Calculated band gap, lattice parameter a, elastic constant C12 and Debye temperature of 11 crystals of space group Fm-3m that contain bromine. Method PBEsol, program VASP 6.6.1.

| crystal | band gap (eV) | a (Å) | C12 (GPa) | elastic Debye temperature (K) |
|---|---|---|---|---|
| Cs2CdPbBr6 | 1.7 | 11.347 | 13.3 | 142.4 |
| Cs2NaYBr6 | 4.2 | 11.226 | 8.0 | 153.1 |
| Cs2InAgBr6 | 0.0 | 10.915 | 20.2 | 155.7 |
| Cs2TeBr6 | 1.9 | 10.868 | 8.3 | 120.2 |
| Cs2SnBr6 | 1.3 | 10.807 | 8.1 | 117.6 |
| Cs2AgAsBr6 | 0.6 | 10.805 | 19.3 | 166.6 |
| Rb2TeBr6 | 1.8 | 10.713 | 9.6 | 127.3 |
| Rb2SnBr6 | 1.1 | 10.627 | 9.9 | 128.3 |
| K2SnBr6 | 1.0 | 10.527 | 11.0 | 135.9 |
| K2SeBr6 | 1.5 | 10.350 | 11.8 | 147.4 |
| Rb2PdBr6 | 0.4 | 10.317 | 10.9 | 132.2 |

Where elastic constant C12 is higher, band gap is mostly smaller. An exception is Cs2CdPbBr6: its elastic constant C12 is higher than that of Rb2SnBr6 (13.3 GPa against 9.9 GPa), yet its band gap is larger (1.7 eV against 1.1 eV). Likewise, Rb2TeBr6 has a higher elastic constant C12 than Cs2SnBr6 (9.6 GPa against 8.1 GPa) but a larger band gap (1.8 eV against 1.3 eV). Some of these crystals exist only on paper, and calculations of this kind cannot tell whether they can be made.